The table lists volume per atom and elastic constant C11 for 7 crystals that contain lead, calculated with EAM in LAMMPS. Mean atomic masses follow from the formulas, not from the calculations.

| crystal | structure | mean atomic mass (u) | volume per atom (Å³) | C11 (GPa) |
|---|---|---|---|---|
| MgPb3 | Cu3Au type | 161.48 | 27.9 | 55 |
| AgPb | CsCl type | 157.53 | 23.1 | 70 |
| Al2Pb | CdI2 type | 87.05 | 22.7 | 74 |
| Au3Pb | Cu3Au type | 199.53 | 20.1 | 120 |
| CoAg2Pb | Heusler | 120.47 | 18.8 | 94 |
| Cu2Pb | I4/mmm | 111.43 | 17.8 | 108 |
| FeCoAgPb | F-43m | 107.46 | 17.1 | 114 |

A higher elastic constant C11 tends to go with a smaller volume per atom, with some exceptions. Compared with Cu2Pb, Au3Pb has the higher elastic constant C11 (120 GPa against 108 GPa), yet its volume per atom of 20.1 Å³ is larger than the 17.8 Å³ of Cu2Pb. Au3Pb has the highest elastic constant C11 (120 GPa), MgPb3 the lowest elastic constant C11 (55 GPa).